The following table contains calculated band gap, formation energy and volume per atom for 7 crystals of space group P2/c that contain antimony. The calculations used PBEsol as implemented in VASP.

| crystal | band gap (eV) | formation energy (eV/atom) | volume per atom (Å³) |
|---|---|---|---|
| Na3SbO4 | 2.3 | -1.732 | 12.32 |
| TaBi2SbO8 | 2.4 | -1.701 | 15.73 |
| K3SbO4 | 2.0 | -1.631 | 16.20 |
| TaNbSb4 | 0.0 | -0.264 | 22.16 |
| Mg3SbAs | 0.4 | -0.478 | 23.44 |
| In2AuSb2 | 0.0 | -0.058 | 24.41 |
| BiSb | 0.0 | 0.012 | 32.36 |

Among the crystals, the 3 that contain oxygen average 2.2 eV in band gap, against 0.1 eV for the remainder. Where the formation energy is higher, the band gap is mostly smaller. TaBi2SbO8 and Na3SbO4 are one exception. TaBi2SbO8 has the higher formation energy of the two, -1.701 eV/atom compared with -1.732 eV/atom, while its band gap, 2.4 eV, is larger than that of Na3SbO4, 2.3 eV.